Below are distance to the site's neighbours, change in volume per atom and maximum gap near the Fermi level of 17 point defects in crystals that contain oxygen, calculated with r2SCAN using the unnamed code.

| crystal | crystal structure | defect | mean distance to neighbours (Å) | change in volume (%) | max. gap near the Fermi level (eV) |
|---|---|---|---|---|---|
| Li2O | Pnma | Rb-doped, cell of 48 atoms | 2.4904 | 8.732 | 5.5 |
| CaO | rock salt | Si-doped, cell of 32 atoms | 2.6595 | 6.144 | 1.4 |
| ZnAlGaO4 | Imma | Sb-doped, cell of 28 atoms | 2.1936 | 5.234 | 1.1 |
| CaV2O6 | C2/m | S-doped, cell of 54 atoms | 2.0609 | 2.580 | 2.3 |
| Li2ScInO4 | I-4m2 | Zn-doped, cell of 32 atoms | 2.1240 | 2.128 | 2.9 |
| SrTa2O6 | P4/mmm | Hf-doped, cell of 36 atoms | 2.0678 | 1.432 | 2.8 |
| Na2CO3 | C2/m | 25% B | 1.3536 | 1.141 | 4.4 |
| ZnSnO3 | R-3 | Ta-doped, cell of 40 atoms | 2.0086 | 0.931 | 2.3 |
| LaClO | P4/nmm | S-doped, cell of 48 atoms | 3.4820 | 0.218 | 3.1 |
| Ta2O5 | Cmmm | 5% H | 2.0075 | 0.215 | 2.9 |
| MoO3 | P2_1/c | P-doped, cell of 32 atoms | 1.5413 | 0.006 | 1.1 |
| Zn2In2CdO6 | R3m | Mg-doped, cell of 44 atoms | 2.0489 | -0.062 | 1.0 |
| Ba2CuO2F | R-3m | Ni-doped, cell of 42 atoms | 1.7572 | -0.197 | 1.3 |
| Sr3V2O8 | R-3m | Ca-doped, cell of 52 atoms | 2.4839 | -0.578 | 4.1 |
| Ti3PbO7 | P2_1/m | Ag-doped, cell of 44 atoms | 2.2931 | -0.704 | 1.8 |
| Sc3Zn2InO8 | Cm | Ti-doped, cell of 28 atoms | 1.9187 | -1.139 | 2.9 |
| In2Si2O7 | C2/m | Mn-doped, cell of 33 atoms | 2.0571 | -1.751 | 1.3 |

The largest maximum gap near the Fermi level belongs to Rb-doped Li2O (5.5 eV) and the smallest to Mg-doped Zn2In2CdO6 (1.0 eV). I see no consistent link between the maximum gap near the Fermi level and the distance to the site's neighbours in these data.